### Ionisation energy and electron affinity of films with (110) faces

We report the ionisation energy and electron affinity of 11 films with (110) faces, calculated at the PBEsol level with the unnamed plane-wave code.

```
crystal,crystal structure,film,ionisation energy (eV),electron affinity (eV)
Mg2V2O7(110),C2/m,10.1 Å,7.47,4.6
ThSiO4(110),I4_1/amd,10.1 Å,7.06,2.8
MgHgTe2(110),I-42d,11.4 Å,5.35,4.0
InCuSe2(110),I-42d,6.1 Å,5.15,4.5
AlGaInP3(110),C222_1,15.9 Å,5.13,4.4
BeSnAs2(110),I-42d,11.9 Å,4.90,4.6
MgSe(110),rock salt,5.8 Å,4.56,4.4
GaAlN2(110),–,"8 Å, Al at the surface",4.40,3.4
LiH(110),rock salt,4.2 Å,3.92,1.4
ScN(110),zinc blende,8.6 Å,3.59,2.1
C(110),diamond,"8.8 Å, H-capped",3.11,1.0
```

The electron affinity and the ionisation energy broadly rise together: where the electron affinity is larger, the ionisation energy is mostly higher. For BeSnAs2(110) and ThSiO4(110) the pattern is reversed: BeSnAs2(110) leads in electron affinity (4.6 eV against 2.8 eV), yet its ionisation energy is lower (4.90 eV against 7.06 eV). The ionisation energy ranges from 3.11 eV for C(110) to 7.47 eV for Mg2V2O7(110).